Here you find 8 crystals that contain germanium with their formation energy, Poisson's ratio and elastic constant C12, all calculated with MACE-MPA-0+D3(BJ) using MACE 0.3.16.

| crystal | structure | formation energy (eV/atom) | Poisson's ratio | C12 (GPa) |
|---|---|---|---|---|
| Ga2GeS | I-42d | -0.31 | 0.3373 | 56.1 |
| GePTe3 | R-3 | 0.09 | 0.3073 | 25.0 |
| Mg2GeO4 | I-42d | -2.51 | 0.3065 | 76.3 |
| Si3Ge6SnPb2 | P31m | 0.19 | 0.3054 | 41.3 |
| InGeTe3 | R-3 | -0.17 | 0.2906 | 31.9 |
| HfCd2GeO6 | R3 | -2.18 | 0.2902 | 143.8 |
| HfGeO4 | P-42_1m | -2.75 | 0.2812 | 170.3 |
| Mg4SiGeO8 | F-43m | -2.79 | 0.2352 | 103.1 |

Crystals with a higher elastic constant C12 mostly have a lower formation energy. Not every pair fits. The formation energy of Si3Ge6SnPb2 is higher than that of GePTe3 (0.19 eV/atom against 0.09 eV/atom), although the elastic constant C12 of Si3Ge6SnPb2 is higher (41.3 GPa against 25.0 GPa).

The 4 crystals that contain oxygen have a mean formation energy of -2.56 eV/atom. For the others the mean is -0.05 eV/atom. Of all entries, Si3Ge6SnPb2 has the highest formation energy, at 0.19 eV/atom, and Mg4SiGeO8 the lowest, at -2.79 eV/atom.